This page gives calculated band gap and formation energy for 12 crystals that contain tellurium. The calculations were done in VASP 6.6.1 at the HSE06 level. Keep in mind that the mean atomic mass is worked out from the formula alone.

```
crystal,structure,band gap (eV),mean atomic mass (u),formation energy (eV/atom)
HgTe,P6_422,0.0,164,-0.169
In2TeSe,Fmmm,0.4,109,-0.441
MgHg2Te3,P3m1,0.6,135,-0.524
Pb8Te3SeS4,Pm,0.8,140,-0.505
AlGa2Cd3Sb3Te3,Cm,1.0,104,-0.387
ZnCuAgSiTe4,I-4,1.0,97,-0.283
MnCuAgSiTe4,I-4,1.3,96,-0.321
AlCdAgHgTe4,I-4,1.4,120,-0.465
Mg5TeSe3S,Cm,2.4,52,-1.313
SrCa2Te3,C2/m,2.4,92,-1.868
ZnBeTe2,I-42d,2.8,82,-0.542
Al2TeSeS,Cc,3.5,59,-0.940
```

The highest formation energy in the table belongs to HgTe (-0.169 eV/atom), the lowest formation energy to SrCa2Te3 (-1.868 eV/atom). On the whole, the band gap and the formation energy move in opposite directions: a larger band gap tends to come with a lower formation energy. MnCuAgSiTe4 and MgHg2Te3 do not follow this. The band gap of MnCuAgSiTe4 is larger (1.3 eV versus 0.6 eV), but its formation energy of -0.321 eV/atom is higher than the -0.524 eV/atom of MgHg2Te3. Likewise, ZnCuAgSiTe4 has the larger band gap when set against In2TeSe (1.0 eV and 0.4 eV), yet its formation energy is higher, with -0.283 eV/atom for ZnCuAgSiTe4 and -0.441 eV/atom for In2TeSe.